The values in the table are computed ones: the mean nearest-neighbour distance and band gap of 16 crystals that contain sulfur, from r2SCAN runs in VASP. The mean atomic mass in the table is not a result of the calculations but follows directly from the formula.

| crystal | mean nearest-neighbour distance (Å) | band gap (eV) | mean atomic mass (u) |
|---|---|---|---|
| CuPtAsS2 (Cmc2_1) | 2.29 | 0.00 | 80 |
| SiS2 (Fd-3m) | 2.09 | 0.00 | 31 |
| Sn4Te2SeS5 (Cm) | 2.66 | 0.00 | 81 |
| WS (WC type) | 2.48 | 0.00 | 108 |
| ZnBiS (Pnma) | 2.48 | 0.00 | 102 |
| MgSn2Se2S (P-3m1) | 2.84 | 0.20 | 75 |
| NaBiSO (I4_1md) | 2.41 | 0.61 | 70 |
| Pb4SeS3 (C2/m) | 3.00 | 0.70 | 125 |
| Ga2SeS2 (Imm2) | 2.33 | 1.10 | 57 |
| In4TeS3 (P2_1) | 2.58 | 1.49 | 85 |
| ZnGeCS (P3m1) | 2.09 | 1.51 | 46 |
| Mg2Cd2Te3S (Pmm2) | 2.65 | 1.59 | 86 |
| CdZnS2 (P6_3mc) | 2.39 | 1.85 | 60 |
| HfSF2 (P4/mmm) | 2.14 | 1.91 | 62 |
| Zn2SeS (Pmc2_1) | 2.36 | 2.26 | 60 |
| SiGeSO3 (P1) | 1.73 | 4.20 | 30 |

In the mean nearest-neighbour distance column the two ends are Pb4SeS3 and SiGeSO3: Pb4SeS3 has the largest mean nearest-neighbour distance with 3.00 Å, and SiGeSO3 the smallest mean nearest-neighbour distance with 1.73 Å. A larger mean nearest-neighbour distance is usually found in the crystals with a higher mean atomic mass, although not in every case. An example that breaks the trend is WS, which has a higher mean atomic mass than MgSn2Se2S (108 u and 75 u) but a mean nearest-neighbour distance that is smaller (2.48 Å and 2.84 Å).

Whether a given crystal can be made is outside what these calculations reveal, and a few of those listed exist only on paper.